### Table: lattice parameter a, formation energy and shear modulus for crystals with the Heusler structure that contain copper

Here we have 9 crystals with the Heusler structure that contain copper. For each one the table gives the lattice parameter a, formation energy and shear modulus. These are calculated values, from LDA runs in GPAW 26.7.0.

```
crystal	a (Å)	formation energy (eV/atom)	shear modulus (GPa)
Al2NiCu	5.749	-0.475	70.28
TiGaCu2	5.882	-0.286	54.02
MgZnCu2	5.896	-0.108	40.44
TiAlCu2	5.899	-0.342	67.42
TaGaCu2	5.973	0.073	30.35
NbAlCu2	5.985	-0.082	44.19
ZrZnCu2	6.053	-0.264	49.51
HfAlCu2	6.079	-0.366	57.43
TiInCu2	6.089	-0.184	55.95
```

In this set, Al2NiCu has the highest shear modulus: 70.28 GPa. TaGaCu2 lies at the other end, with 30.35 GPa. Now compare formation energy and shear modulus. Crystals with a higher formation energy mostly have a lower shear modulus. This is a tendency, not a strict rule. Not every pair follows the trend. For TiAlCu2 the formation energy is -0.342 eV/atom and the shear modulus is 67.42 GPa. For HfAlCu2 they are -0.366 eV/atom and 57.43 GPa. So TiAlCu2 has the higher formation energy, but its shear modulus is higher. The mean shear modulus is 59.83 GPa for the 4 crystals that contain aluminium. It is 46.05 GPa for the others in the table. The values TiAlCu2 67.42 GPa, TiGaCu2 54.02 GPa, TiInCu2 55.95 GPa come from one group of the periodic table. Only one element changes. Here the shear modulus shows no steady trend.